Here we compare 10 films with (11-20) faces that contain phosphorus by their band gap and electron affinity. The values are not measured but calculated, with PBEsol in CP2K 2026.2. All structures had first been relaxed with r2SCAN, and the calculations were then done on them.

| crystal | crystal structure | film | band gap (eV) | electron affinity (eV) |
|---|---|---|---|---|
| CaZn2P2(11-20) | P-3m1 | 4.0 Å | 1.694 | 2.98 |
| Al2PN(11-20) | R3m | 3.5 Å | 2.669 | 3.42 |
| AlGaIn3P5(11-20) | R3m | 4.0 Å | 1.940 | 3.73 |
| Ga2In3As3P2(11-20) | R3m | 8.3 Å | 1.144 | 3.85 |
| Ga3In2As4P(11-20) | R3m | 8.2 Å | 1.031 | 3.95 |
| Al2In3As3P2(11-20) | R3m | 8.3 Å | 1.271 | 4.08 |
| Al3Ga2Sb4P(11-20) | R3m | 8.5 Å | 0.734 | 4.17 |
| Al5As3P2(11-20) | R3m | 7.9 Å | 1.201 | 4.42 |
| In3P2N(11-20) | P3m1 | 5.9 Å | 0.516 | 4.61 |
| Al2GaAs2P(11-20) | P3m1 | 5.9 Å | 0.366 | 4.93 |

Of all the crystals listed, Al2PN(11-20) has the largest band gap (2.669 eV) and Al2GaAs2P(11-20) the smallest (0.366 eV). By and large, the band gap falls as the electron affinity rises in this table, so that a larger electron affinity usually means a smaller band gap. An exception is Al2In3As3P2(11-20): its electron affinity is larger than that of Ga2In3As3P2(11-20) (4.08 eV against 3.85 eV), yet its band gap is larger (1.271 eV against 1.144 eV).